Substitution energy and distance to the site's neighbours of selected nitrogen-doped crystals

The table below lists substitution energy and distance to the site's neighbours for 9 nitrogen-doped crystals, calculated with PBE in VASP.

\begin{tabular}{lrrrr}
\hline
crystal & crystal structure & defect & substitution energy (eV) & mean distance to neighbours (Å) \\
\hline
TaVC & P3m1 & N-doped, cell of 27 atoms & -1.1 & 2.112 \\
SiC & R3m & N-doped, cell of 40 atoms & 0.0 & 1.930 \\
Si & diamond & N-doped, cell of 54 atoms & 1.5 & 2.056 \\
Si5PbC6 & P3m1 & N-doped, cell of 36 atoms & -0.4 & 1.953 \\
SiGe & zinc blende & N-doped, cell of 32 atoms & 1.6 & 2.026 \\
ZrC & rock salt & N-doped, cell of 32 atoms & -2.1 & 2.354 \\
Cd2SnO4 & Imma & N-doped, cell of 28 atoms & 4.5 & 2.200 \\
HfSiC2 & P3m1 & N-doped, cell of 32 atoms & -2.4 & 1.808 \\
Mg3Zn2CdO6 & P3m1 & N-doped, cell of 36 atoms & 4.4 & 2.023 \\
\hline
\end{tabular}

The distance to the site's neighbours of N-doped ZrC is the largest in the set (2.354 Å), and that of N-doped HfSiC2 is the smallest (1.808 Å). In this set, distance to the site's neighbours does not follow substitution energy in any clear way. 5 of the crystals contain silicon. Their mean distance to the site's neighbours is 1.955 Å, compared with 2.172 Å for the rest. Defect energies are for neutral defects, with atoms exchanged with the pure elements.